Lattice parameter a and maximum zone-centre phonon frequency without LO shift of crystals of space group Fm-3m from calculation

Using SevenNet-0+D3(BJ) in SevenNet 0.13.0, we calculated the lattice parameter a and maximum zone-centre phonon frequency without LO shift of 8 crystals of space group Fm-3m, which the table below summarizes.

| crystal | a (Å) | max. phonon at Γ, no LO shift (cm⁻¹) |
|---|---|---|
| Na3As | 7.00 | 184.02 |
| Na2PdF6 | 7.90 | 602.70 |
| Ba2NbAlO6 | 8.02 | 748.19 |
| Ba2HfTiO6 | 8.18 | 774.95 |
| Ba2ZrTiO6 | 8.23 | 775.96 |
| Sr2ZrPbO6 | 8.43 | 808.70 |
| Rb2PdF6 | 8.59 | 597.90 |
| Cs2PdF6 | 8.99 | 585.21 |

Ordering the crystals by maximum zone-centre phonon frequency without LO shift does not produce a recognizable trend in the lattice parameter a. Sr2ZrPbO6 has the highest maximum zone-centre phonon frequency without LO shift in the table, and Na3As has the lowest maximum zone-centre phonon frequency without LO shift.